Computed density of states near the Fermi level and work function of films that contain titanium

Each row holds one of 7 films that contain titanium. The columns give density of states near the Fermi level and work function. The values come from calculations with r2SCAN in GPAW.

```
crystal        crystal structure    film  DOS within 0.2 eV of the Fermi level (states/eV per atom)  work function (eV)
Ti3Sn(0001)             P6_3/mmc   9.4 Å                                                      1.367                4.34
ZrTi2(11-20)               P-6m2   4.7 Å                                                      1.346                3.45
TiGe2(001)                  Fddd   6.5 Å                                                      0.986                4.13
Ti3MoN2(010)                Imm2   8.3 Å                                                      0.794                3.58
TiSi(010)                   Cmmm   8.2 Å                                                      0.748                3.52
Ti2NbWO8(001)               Immm  10.2 Å                                                      0.631                4.04
Ti2MoSi6(001)               C222  12.9 Å                                                      0.578                3.67
```

No clear link between the density of states near the Fermi level and the work function appears in these data.